## Table of minimum direct gap, ionisation energy and electron affinity for single layers

The minimum direct gap, ionisation energy and electron affinity were calculated for 6 single layers. The method is PBE. The program is CP2K. The crystal structures were relaxed beforehand with a different method, LDA.

| crystal | minimum direct gap (eV) | ionisation energy (eV) | electron affinity (eV) |
|---|---|---|---|
| Sb2Te3 | 0.807 | 4.7 | 3.90 |
| SnSeS | 1.136 | 6.1 | 5.16 |
| Zr2Se3S | 0.395 | 5.6 | 5.21 |
| ZrHf4S10 | 1.179 | 6.4 | 5.22 |
| ZrSeS | 0.688 | 5.9 | 5.24 |
| Sn2Se3S | 0.861 | 6.1 | 5.27 |

The minimum direct gap ranges from 0.395 eV for Zr2Se3S to 1.179 eV for ZrHf4S10. Crystals with a higher ionisation energy mostly have a larger minimum direct gap. The tendency does not hold for Zr2Se3S and Sb2Te3. The ionisation energy of Zr2Se3S is higher (5.6 eV, against 4.7 eV for Sb2Te3). Its minimum direct gap is smaller (0.395 eV, against 0.807 eV).